The table lists the mean nearest-neighbour distance and density of 21 crystals that contain zinc, calculated with SevenNet-0 in SevenNet. The mean atomic mass is not a calculated result but follows from the formula.

```
crystal	mean atomic mass (u)	mean nearest-neighbour distance (Å)	density (g/cm³)
Zn5Cd2CuO8 (P3m1)	46	2.03	5.77
TiZnO3 (R-3c)	32	1.96	5.06
Y3ZnTlP4 (P-43m)	73	2.64	4.03
ZnSnO3 (I4/mcm)	46	2.09	6.30
HfZnSb (half-Heusler)	122	2.88	8.24
Mg4ZnO5 (Immm)	24	2.12	4.13
ZnCuO2 (Ima2)	40	1.97	5.53
Mg3ZnS3O (Amm2)	31	2.18	3.04
Zn4NiCu (P6/mmm)	64	2.48	8.09
TaMnZnAl9 (P-6m2)	45	2.64	4.61
ZnAl2SiO6 (P4/mmm)	24	1.91	4.15
MgZnSnO4 (Imma)	39	2.05	5.31
ZnCdTe2 (P-4m2)	108	2.74	5.48
ZnCd2HgTe4 (P3m1)	125	2.80	5.98
ZnTe (wurtzite)	96	2.68	5.41
MgZnCd2O4 (P4/mmm)	47	2.29	6.52
CaZnC2O6 (R-3)	23	1.49	3.35
ZnGaAu (P-62m)	111	2.70	10.43
Mn3ZnC (Pm-3m)	48	2.10	6.91
Zn4AlInO7 (P6_3/mmc)	40	1.98	5.47
ZnPbSe2 (R-3m)	108	2.82	7.35
```

Values of density range from 3.04 g/cm³ for Mg3ZnS3O to 10.43 g/cm³ for ZnGaAu. The density and the mean atomic mass broadly move together: crystals with a higher density generally have a higher mean atomic mass. ZnCuO2 and Y3ZnTlP4 run against this: ZnCuO2 has the higher density (5.53 g/cm³ against 4.03 g/cm³), yet its mean atomic mass is lower, 40 u against 73 u. Density equals mean atomic mass over volume per atom. Y3ZnTlP4 has the heavier atoms, but at 30.2 Å³ per atom, against 12.1 Å³ for ZnCuO2, they are spread out enough to make it the less dense. The density is almost equal for ZnCuO2 and ZnCdTe2, at 5.53 g/cm³ and 5.48 g/cm³, yet their mean atomic mass differs clearly, 40 u against 108 u. Splitting the table, the 11 crystals that contain oxygen give a mean density of 4.97 g/cm³, and the rest give 6.65 g/cm³.

Such calculations cannot confirm that all of these crystals can be made. Some have so far existed only on paper.